This page collects the maximum gap near the Fermi level and maximum shift of a host atom of 12 hydrogen interstitials, as calculated with PBE in VASP.

| crystal | crystal structure | defect | max. gap near the Fermi level (eV) | max. shift of a host atom (Å) |
|---|---|---|---|---|
| Al4InAs2P3 | Cm | H interstitial, cell of 31 atoms | 0.81 | 1.06 |
| Al2GaP3 | Imm2 | H interstitial, cell of 31 atoms | 1.23 | 0.91 |
| NaH | I4/mmm | H interstitial, +1% biaxial strain in the (001) plane, cell of 33 atoms | 2.57 | 0.77 |
| MgZn3Te4 | P-43m | H interstitial, cell of 33 atoms | 0.97 | 0.58 |
| AlN | wurtzite | H interstitial, cell of 49 atoms | 3.30 | 0.53 |
| PbClF | P4/nmm | H interstitial, cell of 25 atoms | 3.48 | 0.49 |
| Mg2Zn2CdO5 | R3m | H interstitial, cell of 31 atoms | 0.73 | 0.39 |
| Sc6AlInN8 | P2/m | H interstitial, cell of 33 atoms | 0.51 | 0.35 |
| Mg3Zn2O5 | R-3m | H interstitial, cell of 41 atoms | 2.31 | 0.34 |
| Mg4NbAlO8 | I-4 | H interstitial, cell of 29 atoms | 3.22 | 0.30 |
| Si3Ge3N8 | Imm2 | H interstitial, cell of 29 atoms | 1.91 | 0.15 |
| SiC | P6_3mc | H interstitial, cell of 49 atoms | 1.62 | 0.15 |

The table shows no clear relationship between the maximum shift of a host atom and the maximum gap near the Fermi level.